Survey of minimum direct gap and ionisation energy across sheets that contain selenium

The table lists 8 sheets that contain selenium with their minimum direct gap and ionisation energy. All values were calculated with HSEsol in VASP. A prior relaxation with PBE+D3(BJ) provided the crystal structures.

```
crystal	form	minimum direct gap (eV)	ionisation energy (eV)
PtSe2	turned 180°, Se over Se	1.59	5.92
ZrSe2	2 layers	1.77	6.02
InSe	parallel, Se over Se	1.95	6.26
As2Se3	2 layers	2.00	5.64
WMoSe4	single layer	2.07	5.67
MoSe2	2 layers	2.08	5.54
GaSe	2 layers	2.30	5.96
GeAsSe	2 layers	2.56	6.21
```

Here the ionisation energy does not follow the minimum direct gap in any clear way. At the top of the range lies GeAsSe, with a minimum direct gap of 2.56 eV. At the bottom lies PtSe2, with 1.59 eV.